Density of states near the Fermi level, density and formation energy of crystals of space group I4/mmm that contain carbon

Listed here are the density of states near the Fermi level, density and formation energy of 18 crystals of space group I4/mmm that contain carbon. All values were obtained from PBEsol calculations run in VASP.

| crystal | DOS within 0.2 eV of the Fermi level (states/eV per atom) | density (g/cm³) | formation energy (eV/atom) |
|---|---|---|---|
| LaPt2B2C | 0.4 | 11.781 | -0.6727 |
| Zr4HfC2N3 | 0.3 | 8.375 | -1.5996 |
| Hf4TaC5 | 0.2 | 13.298 | -0.9775 |
| Tl2BC2 | 0.3 | 9.857 | 1.1805 |
| Hf2TiCN2 | 0.3 | 11.189 | -1.6743 |
| TbNi2B2C | 1.4 | 8.164 | -0.5567 |
| Nb4CN2 | 0.5 | 8.209 | -1.0204 |
| Zr5C2N3 | 0.3 | 7.109 | -1.5745 |
| Zr4CrC2N3 | 0.3 | 6.859 | -1.2612 |
| CeNi2B2C | 1.0 | 7.420 | -0.5024 |
| Hf2TiC2O | 0.3 | 10.828 | -1.5496 |
| TiNb2CN2 | 0.4 | 7.303 | -1.2171 |
| Zr2TiC3 | 0.1 | 6.197 | -0.8545 |
| Hg4CI4 | 0.4 | 9.561 | 0.3691 |
| Hf5C2N3 | 0.2 | 13.616 | -1.6517 |
| Hf2WC3 | 0.3 | 13.970 | -0.6409 |
| Zr4TiC2N3 | 0.3 | 6.768 | -1.5363 |
| LaC2 | 0.3 | 5.476 | -0.1429 |

The highest density in the table is found for Hf2WC3 (13.970 g/cm³), and the lowest density for LaC2 (5.476 g/cm³). The values of density show no clear dependence on formation energy here.

Whether each of these crystals can be made is not settled by calculations like these, and some exist only on paper.